## Calculated density and mean nearest-neighbour distance for crystals of space group P3m1

For 11 crystals of space group P3m1, density and mean nearest-neighbour distance were calculated with Stillinger-Weber in LAMMPS, and the table gives the results. Unlike the other columns, mean atomic mass is taken from the formula, not calculated.

| crystal | density (g/cm³) | mean atomic mass (u) | mean nearest-neighbour distance (Å) |
|---|---|---|---|
| Zn7CdS8 | 4.2 | 51.66 | 2.345 |
| Zn5CdS6 | 4.3 | 52.64 | 2.348 |
| Zn3Cd3Se2S4 | 4.9 | 68.30 | 2.431 |
| Zn5CdSe6 | 5.4 | 76.09 | 2.462 |
| Cd2SeS | 5.3 | 83.96 | 2.550 |
| ZnHgSeS | 6.6 | 94.25 | 2.464 |
| Zn5CdTe6 | 5.7 | 100.41 | 2.650 |
| Zn2Hg2TeSe2S | 6.8 | 106.19 | 2.510 |
| Cd3HgTe2SeS | 6.3 | 113.01 | 2.637 |
| ZnCd5Te6 | 5.9 | 116.09 | 2.757 |
| Hg4SeS3 | 7.9 | 122.19 | 2.546 |

- At the ends of the mean nearest-neighbour distance range stand Zn7CdS8, with 2.345 Å, and ZnCd5Te6, with 2.757 Å.
- Where the mean atomic mass is higher, the mean nearest-neighbour distance is mostly larger too.
- Hg4SeS3 and Zn5CdTe6 go against this tendency. The mean atomic mass of Hg4SeS3 is 122.19 u and that of Zn5CdTe6 is 100.41 u, but the mean nearest-neighbour distance of Hg4SeS3, 2.546 Å, is smaller than that of Zn5CdTe6, 2.650 Å.
- In the series Zn5CdS6 2.348 Å, Zn5CdSe6 2.462 Å, Zn5CdTe6 2.650 Å, one element moves down its group and the mean nearest-neighbour distance rises each time.

Calculations of this kind do not establish that all of these crystals can be made. Some exist only on paper.